Here we collect calculated band gap, effective hole mass and effective electron mass for 17 crystals that contain tellurium. The calculations used LDA and were run in FLEUR MaX-R8.1. Structural relaxation was done beforehand with PBE.

```
crystal,band gap (eV),hole mass (mₑ),electron mass (mₑ)
Ba2TeO (R-3m),0.95,0.47,0.43
CdPbTeS (R3m),0.57,0.72,0.15
Zn2TeS (P-4m2),0.69,0.19,0.09
TlBiTeSe (C2/m),0.30,0.16,0.09
InTlTe2 (I4/mcm),0.47,0.43,0.16
ZnCdTe2 (P-4m2),0.48,0.11,0.04
KScTeS (R3m),0.65,0.33,0.69
Zn4TeSe2S (I-4),0.92,0.20,0.08
KLaTeS (R3m),1.64,0.61,0.69
Mg3Te2Se (P3m1),1.61,0.43,0.18
MgPb2Te2Se (P-3m1),0.40,0.17,0.23
RbLiCu2Te2 (P-3m1),0.51,0.19,0.10
Tl3SbTe3 (R3m),0.49,0.81,0.19
MgZnTe2 (P-4m2),1.27,0.26,0.11
AlGaAg2Te4 (I-4),0.37,0.11,0.05
MgCd2TeSe2 (P3m1),0.43,0.21,0.06
Mg2Cd2TeSe3 (P3m1),0.67,0.36,0.10
```

If we separate out the 5 crystals that contain sulfur, their mean effective electron mass comes to 0.34 mₑ, against 0.14 mₑ for the rest. Crystals with a larger effective electron mass mostly have a larger effective hole mass as well, though this is a tendency and not a strict rule. The trend does not hold for MgPb2Te2Se and Mg2Cd2TeSe3. The effective electron mass is 0.23 mₑ for MgPb2Te2Se and 0.10 mₑ for Mg2Cd2TeSe3, while the effective hole mass is 0.17 mₑ and 0.36 mₑ respectively, so the effective hole mass of MgPb2Te2Se is smaller.